**Calculated substitution energy, maximum gap near the Fermi level and distance to the site's neighbours for cadmium-doped crystals**

This table records the calculated substitution energy, maximum gap near the Fermi level and distance to the site's neighbours for 8 cadmium-doped crystals. All calculations were done with r2SCAN in GPAW 26.7.0.

```
crystal    crystal structure                             defect  substitution energy (eV)  max. gap near the Fermi level (eV)  mean distance to neighbours (Å)
SnBiSbSe4                  –  Cd-doped, sheet, cell of 28 atoms                       0.0                                 0.7                           2.9144
LiGaTe2                I-42d         Cd-doped, cell of 40 atoms                       1.0                                 2.1                           2.8056
AlCuTeS           I2_12_12_1         Cd-doped, cell of 32 atoms                       1.0                                 1.1                           2.6461
Al5As4P                  R3m         Cd-doped, cell of 30 atoms                       1.8                                 1.5                           2.6011
AlGa2As3              P6_3mc         Cd-doped, cell of 36 atoms                       1.2                                 1.0                           2.5979
GaAlAs2                P-4m2         Cd-doped, cell of 32 atoms                       1.7                                 1.3                           2.5888
Al3As2P                 Imm2         Cd-doped, cell of 30 atoms                       1.9                                 1.8                           2.5796
NaBiF4                  R-3m         Cd-doped, cell of 24 atoms                       2.2                                 5.1                           2.3775
```

The distance to the site's neighbours and the substitution energy mostly ran in opposite directions: crystals with a larger distance to the site's neighbours generally showed a lower substitution energy. Comparing Cd-doped Al5As4P with Cd-doped AlGa2As3 went against the tendency: the distance to the site's neighbours of Cd-doped Al5As4P was larger (2.6011 Å against 2.5979 Å), yet its substitution energy was higher (1.8 eV against 1.2 eV).